For 20 crystals of space group Imm2, UPET calculations at the PET-OMAD-S level give the density, formation energy and volume per atom shown below.

| crystal | density (g/cm³) | formation energy (eV/atom) | volume per atom (Å³) |
|---|---|---|---|
| Na2BiSbSeS3 | 4.965 | −0.68 | 23.1 |
| Hf2TaNbC4 | 12.212 | −0.87 | 11.5 |
| La3Sc | 6.270 | −0.01 | 30.6 |
| Hg2PbTe2Se | 7.250 | −0.15 | 36.0 |
| W2MoN3 | 13.948 | −0.38 | 10.0 |
| Zn3Se2S | 5.028 | −0.72 | 21.3 |
| Ga5Sb3As2 | 5.506 | −0.18 | 26.1 |
| Cs2TiBr2Cl4 | 3.690 | −1.84 | 30.8 |
| AlGa2Sb3 | 5.124 | −0.12 | 28.7 |
| CsKAgBiI5Br | 4.853 | −0.99 | 41.2 |
| AlB4Sb2As3 | 5.283 | 0.19 | 16.9 |
| YScGa2SbN5 | 5.387 | −0.64 | 14.3 |
| Pd3PtSiGe3 | 10.433 | −0.48 | 15.1 |
| In3Sb2As | 5.671 | −0.11 | 32.3 |
| LuAlGaN3 | 8.415 | −0.95 | 10.3 |
| In2B3N5 | 6.200 | −0.35 | 8.9 |
| WMo3N2 | 11.620 | −0.38 | 11.9 |
| AlGa4As5 | 4.964 | −0.33 | 22.8 |
| Ga2InN3 | 6.490 | −0.38 | 12.6 |
| Si4Ge3Sn3 | 4.592 | 0.10 | 24.8 |

The highest formation energy belongs to AlB4Sb2As3 (0.19 eV/atom), the lowest to Cs2TiBr2Cl4 (−1.84 eV/atom). Volume per atom and formation energy are not clearly related in these data. With almost equal volumes per atom, 30.6 Å³ and 30.8 Å³, La3Sc and Cs2TiBr2Cl4 still differ clearly in formation energy: −0.01 eV/atom against −1.84 eV/atom.